# Lattice parameter a and minimum optical phonon frequency of crystals of space group R3

Using PET-OMAD-S+D3(BJ) as implemented in UPET 0.3.1, we obtain the lattice parameter a and minimum optical phonon frequency of 8 crystals of space group R3, shown in the table.

| crystal | a (Å) | min. optical phonon at Γ (cm⁻¹) |
|---|---|---|
| AlGa5As4P2 | 6.7542 | 55 |
| YScCl6 | 6.4790 | 60 |
| Li2BiSbO6 | 5.3094 | 110 |
| Li2BiAsO6 | 5.1543 | 119 |
| Li2NbBiO6 | 5.2900 | 132 |
| Ru4Si3Ge | 6.5798 | 132 |
| Li2BiPO6 | 5.0206 | 137 |
| Li2VBiO6 | 5.1545 | 138 |

In most cases, the crystal with the higher minimum optical phonon frequency has the smaller lattice parameter a. The tendency does not hold for Ru4Si3Ge and Li2BiSbO6. With a minimum optical phonon frequency of 132 cm⁻¹, Ru4Si3Ge exceeds Li2BiSbO6 (110 cm⁻¹) in this respect, but its lattice parameter a of 6.5798 Å is larger than that of Li2BiSbO6, which is 5.3094 Å. In the series Li2BiPO6 137 cm⁻¹, Li2BiAsO6 119 cm⁻¹, Li2BiSbO6 110 cm⁻¹, where only one element moves down its group, the minimum optical phonon frequency falls at every step. With 138 cm⁻¹, Li2VBiO6 tops the table in minimum optical phonon frequency, and AlGa5As4P2 comes last with 55 cm⁻¹. Separating the 5 crystals that contain oxygen from the rest gives mean values of minimum optical phonon frequency of 127 cm⁻¹ and 82 cm⁻¹, respectively.

The results do not reveal which of these crystals can be produced. Several of them remain purely theoretical.